The table that follows reports the maximum atomic spin moment, elastic constant C33 and volume per atom of 6 crystals that contain titanium, each calculated with PBEsol in the unnamed plane-wave code.

```
crystal      structure  max. spin moment of an atom (μB)  C33 (GPa)  volume per atom (Å³)
Ti3CrN4          P-6m2                             0.335     695.53                   9.1
Ti2Co3Pt3         R-3m                             1.078     444.64                  13.2
TiAlO3             R3c                             0.679     324.36                   9.5
La2TiInO6          R-3                             0.573     219.44                  13.0
Ti4Al3CoCu8     P4/mmm                             1.279     177.20                  13.1
TiMnF6             R-3                             4.288      52.12                  14.5
```

- In general, the elastic constant C33 is lower where the maximum atomic spin moment is larger, although the trend is not strict.
- Compare Ti2Co3Pt3 with La2TiInO6. The maximum atomic spin moment is larger for Ti2Co3Pt3 (1.078 μB against 0.573 μB), but the elastic constant C33 of Ti2Co3Pt3 is higher (444.64 GPa against 219.44 GPa).
- The highest elastic constant C33 in the table belongs to Ti3CrN4 (695.53 GPa), and the lowest belongs to TiMnF6 (52.12 GPa).